## Films with (111) faces: maximum atomic spin moment and density of states near the Fermi level

The table below lists the maximum atomic spin moment and density of states near the Fermi level of 12 films with (111) faces, all calculated with PBE in VASP 6.6.1.

| crystal | crystal structure | film | max. spin moment of an atom (μB) | DOS within 0.2 eV of the Fermi level (states/eV per atom) |
|---|---|---|---|---|
| Ni(111) | – | 10 Å, Ni at the surface | 0.662 | 1.8 |
| PtRh(111) | – | 9 Å, Rh at the surface | 0.704 | 2.0 |
| Fe5Ni9Pd6(111) | – | 10 Å, Pd at the surface | 3.021 | 0.8 |
| MnPt3(111) | Cu3Au type | 11.3 Å | 3.995 | 0.9 |
| Co(111) | fcc | 16.2 Å | 1.733 | 1.1 |
| MnZn3(111) | Cu3Au type | 6.6 Å | 3.620 | 0.6 |
| Fe3Ge(111) | Cu3Au type | 8.4 Å | 2.335 | 0.7 |
| Nb2Co3Ir3(111) | – | 9 Å, Co at the surface | 1.257 | 1.1 |
| Ni6PtGe(111) | – | 8 Å, Ge at the surface | 0.495 | 1.5 |
| Ni3Pt(111) | – | 8 Å, Pt at the surface | 0.765 | 1.7 |
| Fe(111) | bcc | 12.2 Å | 2.835 | 1.1 |
| Co3W(111) | Cu3Au type | 6.2 Å | 0.677 | 1.1 |

The highest density of states near the Fermi level belongs to PtRh(111) (2.0 states/eV per atom), the lowest to MnZn3(111) (0.6 states/eV per atom). As a rule, though with exceptions, the density of states near the Fermi level is lower where the maximum atomic spin moment is larger. This does not hold for PtRh(111) and Ni6PtGe(111), though: the maximum atomic spin moment of PtRh(111) is larger (0.704 μB compared with 0.495 μB), yet its density of states near the Fermi level is higher than that of Ni6PtGe(111) (2.0 states/eV per atom compared with 1.5 states/eV per atom). Mean density of states near the Fermi level: 1.5 states/eV per atom for the 4 crystals that contain platinum, 1.0 states/eV per atom for all others.